**Calculated Fermi velocity and density of states near the Fermi level of elemental crystals**

This brief records the Fermi velocity and density of states near the Fermi level calculated for 11 elemental crystals. All values came from WC calculations run in Elk. The calculations used structures relaxed beforehand with PBEsol.

```
crystal  structure  mean Fermi velocity (×10⁵ m/s)  DOS within 0.2 eV of the Fermi level (states/eV per atom)
Cu            Cmcm                            10.3                                                        0.3
Ag             hcp                            13.4                                                        0.3
Na          I4/mmm                            10.7                                                        0.5
Pd             hcp                             2.6                                                        2.3
Cu             fcc                            10.9                                                        0.3
Lu             hcp                             3.1                                                        1.6
In          P6/mmm                            13.2                                                        0.6
Sn          I4/mmm                            14.9                                                        0.5
Ba             fcc                             3.2                                                        1.6
Ta             bcc                             6.1                                                        1.3
Si           Pm-3m                            13.2                                                        0.4
```

Sn had the highest Fermi velocity, at 14.9 ×10⁵ m/s, and Pd the lowest, at 2.6 ×10⁵ m/s. In general, the Fermi velocity was lower where the density of states near the Fermi level was higher. In (density of states near the Fermi level 0.6 states/eV per atom, Fermi velocity 13.2 ×10⁵ m/s) and Cu (Cmcm) (density of states near the Fermi level 0.3 states/eV per atom, Fermi velocity 10.3 ×10⁵ m/s) did not fit: the crystal with the higher density of states near the Fermi level had the higher Fermi velocity.